### Crystals of space group P-4m2 and their calculated elastic constant C33, estimated Vickers hardness, density of states near the Fermi level and bulk modulus

The following table summarises the elastic constant C33, estimated Vickers hardness, density of states near the Fermi level and bulk modulus obtained so far for 8 crystals of space group P-4m2. Every value comes from a calculation with PBEsol, run in VASP.

<table>
<tr><th>crystal</th><th>C33 (GPa)</th><th>estimated Vickers hardness (GPa)</th><th>DOS within 0.2 eV of the Fermi level (states/eV per atom)</th><th>bulk modulus (GPa)</th></tr>
<tr><td>InBAs2</td><td>155.0</td><td>6.5</td><td>0.05</td><td>83</td></tr>
<tr><td>Ge3Sn</td><td>94.6</td><td>5.6</td><td>0.06</td><td>59</td></tr>
<tr><td>Si7C</td><td>183.2</td><td>9.9</td><td>0.06</td><td>108</td></tr>
<tr><td>SiGe2C</td><td>205.5</td><td>11.4</td><td>0.07</td><td>111</td></tr>
<tr><td>InB3P4</td><td>257.0</td><td>12.4</td><td>0.10</td><td>130</td></tr>
<tr><td>Al2PN</td><td>160.9</td><td>9.0</td><td>0.10</td><td>125</td></tr>
<tr><td>In4Sb3N</td><td>66.2</td><td>2.4</td><td>0.22</td><td>54</td></tr>
<tr><td>Al2SbAs</td><td>91.7</td><td>5.0</td><td>0.37</td><td>62</td></tr>
</table>

Every crystal holds the same place in the ranking by estimated Vickers hardness as in the ranking by elastic constant C33. Among these crystals, InB3P4 has the highest estimated Vickers hardness, at 12.4 GPa, while In4Sb3N has the lowest, at 2.4 GPa.